### Table of surface energy and minimum direct gap for films with (111) faces

This table holds calculated values of the surface energy and minimum direct gap for 17 films with (111) faces. All calculations used r2SCAN and were run in VASP.

```
crystal        crystal structure    film  surface energy (J/m²)  minimum direct gap (eV)
Rb2SnBr6(111)              Fm-3m   6.1 Å                   0.08                     2.19
Rb2TeCl6(111)              Fm-3m  18.3 Å                   0.08                     2.91
Cs2TeCl6(111)              Fm-3m  18.1 Å                   0.08                     3.02
Cs2SnCl6(111)              Fm-3m  11.9 Å                   0.08                     3.37
Rb2PdCl6(111)              Fm-3m  11.4 Å                   0.10                     1.63
K2Te(111)           antifluorite   9.5 Å                   0.16                     2.61
K2S(111)            antifluorite  12.7 Å                   0.20                     2.64
CaCl2(111)              fluorite  11.5 Å                   0.21                     5.68
BaCl2(111)              fluorite  12.8 Å                   0.22                     6.15
Na2S(111)           antifluorite   7.5 Å                   0.30                     2.97
Li2Se(111)          antifluorite  17.4 Å                   0.35                     3.87
SrF2(111)               fluorite   9.9 Å                   0.44                     7.28
Mg3P2(111)                 Pn-3m   6.9 Å                   0.49                     1.82
Ca2Si(111)          antifluorite   4.1 Å                   0.54                     1.26
Li2O(111)           antifluorite   5.3 Å                   0.66                     3.33
Ag2O(111)                  Pn-3m   8.3 Å                   0.66                     0.72
Mg2Si(111)          antifluorite   7.3 Å                   0.68                     1.66
```

For these crystals, knowing the surface energy tells you little about the minimum direct gap. The mean surface energy is 0.13 J/m² among the 6 crystals that contain chlorine and 0.41 J/m² among all others.